Values of elastic constant C11 and elastic constant C33 across crystals that contain tin

Calculations with MACE-MPA-0 in MACE give the elastic constant C11 and elastic constant C33 of 11 crystals that contain tin, collected in the table.

```
crystal              C11 (GPa)  C33 (GPa)
In5Sn (R32)               33.8      46.56
Li2MnSnS4 (I-42m)         57.9      51.04
GeSn (R-3m)               63.7      97.08
Si9SnC2 (P3)             119.2     135.81
LiSn2SbO6 (R3)           152.8     137.16
AuPd2SnSb (P3m1)         121.6     139.11
HfZnCdSnO6 (R3)          298.0     224.55
MgSnN2 (P-6m2)           164.9     258.86
Ti3Co3Si2Sn (P-62m)      218.2     270.49
Sr2HfSnO6 (P4/m)         240.3     304.46
Ru4GeSn (P-6m2)          265.7     334.69
```

Among these crystals, the elastic constant C11 of HfZnCdSnO6 is highest, at 298.0 GPa. That of In5Sn is lowest, at 33.8 GPa. In most cases, the elastic constant C33 is higher where the elastic constant C11 is higher. HfZnCdSnO6 departs from this trend: its elastic constant C11 of 298.0 GPa exceeds the 218.2 GPa of Ti3Co3Si2Sn, yet its elastic constant C33 of 224.55 GPa is lower than the 270.49 GPa of Ti3Co3Si2Sn. Crystals that contain oxygen, 3 in number, average 230.4 GPa in elastic constant C11, while the rest average 130.6 GPa.